## Computed elastic constant C11 and volume per atom of crystals that contain copper

This memo covers 13 crystals that contain copper. For each one the table gives elastic constant C11 and volume per atom, as calculated with PET-OMat-S in UPET 0.3.1.

```json
[
  {"crystal": "K3NaCuCl6 (R-3m)", "C11 (GPa)": 18.1, "volume per atom (Å³)": 29.5},
  {"crystal": "CdCuAgSiTe4 (I-4)", "C11 (GPa)": 57.2, "volume per atom (Å³)": 30.5},
  {"crystal": "Li2Cu2MoS4 (I-42m)", "C11 (GPa)": 76.3, "volume per atom (Å³)": 18.3},
  {"crystal": "CaCuGeSe3 (P-6)", "C11 (GPa)": 89.5, "volume per atom (Å³)": 24.0},
  {"crystal": "Al6CuRuMo (I4mm)", "C11 (GPa)": 119.8, "volume per atom (Å³)": 17.2},
  {"crystal": "Zn2AlCu3 (P4/mmm)", "C11 (GPa)": 126.0, "volume per atom (Å³)": 13.0},
  {"crystal": "Al4CuAu (I422)", "C11 (GPa)": 135.5, "volume per atom (Å³)": 16.3},
  {"crystal": "CoCu3 (Fm-3m)", "C11 (GPa)": 145.6, "volume per atom (Å³)": 11.6},
  {"crystal": "Al2CoCu (R3m)", "C11 (GPa)": 168.6, "volume per atom (Å³)": 13.3},
  {"crystal": "NiCuRuMo (F-43m)", "C11 (GPa)": 178.4, "volume per atom (Å³)": 13.2},
  {"crystal": "In2FeCu4W (R-3m)", "C11 (GPa)": 201.2, "volume per atom (Å³)": 14.8},
  {"crystal": "Li2NiCuO4 (I-4m2)", "C11 (GPa)": 246.8, "volume per atom (Å³)": 8.7},
  {"crystal": "AlCuPt2 (P3m1)", "C11 (GPa)": 262.6, "volume per atom (Å³)": 14.5}
]
```

In most cases a larger volume per atom goes along with a lower elastic constant C11. The trend breaks for In2FeCu4W and Zn2AlCu3. With 14.8 Å³ against 13.0 Å³, the volume per atom of In2FeCu4W is larger, while its elastic constant C11 of 201.2 GPa is higher than the 126.0 GPa of Zn2AlCu3. CdCuAgSiTe4 comes out on top for volume per atom with 30.5 Å³, while Li2NiCuO4 sits at the bottom with 8.7 Å³.